### Densities of crystals that contain tungsten

We calculate the densities of 7 crystals that contain tungsten. We use PBE and run the calculations in the unnamed plane-wave code. The table below shows the results. The column of mean atomic mass needs no calculation. The formula determines it.

```
crystal   structure  mean atomic mass (u)  density (g/cm³)
W3I      Cu3Au type                169.60             15.7
Zr2W5B       I4/mmm                139.06             13.9
WSi       CsCl type                105.96             12.3
WSe4          Pm-3m                 99.94              7.0
Ti5W          P-6m2                 70.53              6.9
Al3WB2           Cm                 47.73              6.6
WH3Cl4           R3                 41.08              2.7
```

The order by density and the order by mean atomic mass match without exception.

Volumes from PBE are usually slightly larger than measured, and densities are therefore slightly too low.